# Calculated formation energy, maximum atomic spin moment and volume per atom for crystals of space group Pmmm that contain oxygen

The table lists the formation energy, maximum atomic spin moment and volume per atom of 9 crystals of space group Pmmm that contain oxygen, calculated with PBEsol in VASP 6.6.1.

<table>
<tr><th>crystal</th><th>formation energy (eV/atom)</th><th>max. spin moment of an atom (μB)</th><th>volume per atom (Å³)</th></tr>
<tr><td>Ti2TaVO8</td><td>-2.871</td><td>1.33</td><td>10.6</td></tr>
<tr><td>SrCaZrCrO6</td><td>-2.865</td><td>1.85</td><td>12.3</td></tr>
<tr><td>HfNbV2O8</td><td>-2.767</td><td>1.35</td><td>10.9</td></tr>
<tr><td>HfV3O8</td><td>-2.665</td><td>1.09</td><td>10.4</td></tr>
<tr><td>Ti2TaRuO8</td><td>-2.543</td><td>0.90</td><td>10.8</td></tr>
<tr><td>HfNbVIrO8</td><td>-2.366</td><td>1.25</td><td>11.1</td></tr>
<tr><td>Ba2LaCo3O7</td><td>-2.012</td><td>2.03</td><td>13.2</td></tr>
<tr><td>SrCaCo2O5</td><td>-1.908</td><td>2.09</td><td>11.5</td></tr>
<tr><td>SrMnCO2</td><td>-1.053</td><td>1.85</td><td>11.3</td></tr>
</table>

SrCaCo2O5 and Ti2TaRuO8 mark the two ends of the range in maximum atomic spin moment, with 2.09 μB and 0.90 μB. In general, the maximum atomic spin moment increases with the volume per atom, though not in every case.

The trend does not always hold. SrCaZrCrO6 has a larger volume per atom than SrCaCo2O5 (12.3 Å³ against 11.5 Å³), yet its maximum atomic spin moment is smaller: 1.85 μB compared with 2.09 μB. A mean maximum atomic spin moment of 1.93 μB holds for the 3 crystals that contain strontium. The rest average 1.32 μB.